Calculations with r2SCAN in VASP 6.6.1 gave volumes per atom for 10 crystals that contain germanium. The results are listed below. Unlike the other values, the mean atomic mass is fixed by the formula.

| crystal | structure | volume per atom (Å³) | mean atomic mass (u) |
|---|---|---|---|
| Pt4SiGe3 | Pm | 16.1 | 128 |
| Rb2PtGe2 | P-3m1 | 42.0 | 102 |
| Sc2GeTe2Se2 | I-4m2 | 26.2 | 82 |
| Zn3Ge2 | P4/mbm | 17.4 | 68 |
| SiGe4C | Cm | 18.9 | 55 |
| HfTiGe2O6 | Amm2 | 13.0 | 47 |
| Zr2SiGeO8 | P2/m | 10.7 | 34 |
| ZrTi2GeO8 | Pm | 17.2 | 32 |
| Li2GeS3 | Cmc2_1 | 20.3 | 30 |
| Si3GeO8 | P3m1 | 17.8 | 24 |

Rb2PtGe2 has the largest volume per atom in the table, 42.0 Å³. The smallest volume per atom belongs to Zr2SiGeO8, with 10.7 Å³. No clear link between the mean atomic mass and the volume per atom appears here. Of the crystals in the table, 4 contain oxygen. Mean volume per atom of this group: 14.7 Å³. Mean volume per atom of the others: 23.5 Å³.

Whether all these crystals can be made is not shown by this kind of calculation. Some are known only on paper.